## Status of the defect formation energy and maximum gap near the Fermi level calculations for lanthanum vacancies

In this round I calculated defect formation energy and maximum gap near the Fermi level for 9 lanthanum vacancies using Quantum ESPRESSO with PBEsol, and I list the values here.

| crystal | crystal structure | defect | defect formation energy (eV) | max. gap near the Fermi level (eV) |
|---|---|---|---|---|
| La2AlFeO6 | R-3 | La vacancy, cell of 39 atoms | 8.54 | 0.371 |
| La2CrFeO6 | R-3 | La vacancy, cell of 29 atoms | 7.75 | 0.425 |
| SrLa2Se2S2 | Cc | La vacancy (site 2 of 2), cell of 27 atoms | 7.06 | 1.230 |
| LiLa4AuO8 | Cmmm | La vacancy (site 2 of 2), cell of 27 atoms | 13.29 | 1.577 |
| LaCuSO | P4/nmm | La vacancy, +1% biaxial strain in the (001) plane, cell of 31 atoms | 9.34 | 1.948 |
| La2O3 | Ia-3 | La vacancy (site 2 of 2), cell of 39 atoms | 12.97 | 3.633 |
| LaNbO4 | I4_1/a | La vacancy, cell of 23 atoms | 14.81 | 3.739 |
| LaYO3 | P3m1 | La vacancy, cell of 29 atoms | 12.59 | 4.079 |
| LaYAl2O6 | R32 | La vacancy, cell of 39 atoms | 12.98 | 4.633 |

Broadly, a crystal with a larger maximum gap near the Fermi level also has a higher defect formation energy in these results. The trend does not hold for the La vacancy in LaYO3 and the La vacancy in LiLa4AuO8. Although the maximum gap near the Fermi level of the La vacancy in LaYO3 is larger (4.079 eV compared with 1.577 eV), its defect formation energy of 12.59 eV is lower than the 13.29 eV of the La vacancy in LiLa4AuO8. Among these results, the La vacancy in La2AlFeO6 has the smallest maximum gap near the Fermi level (0.371 eV) and the La vacancy in LaYAl2O6 the largest maximum gap near the Fermi level (4.633 eV).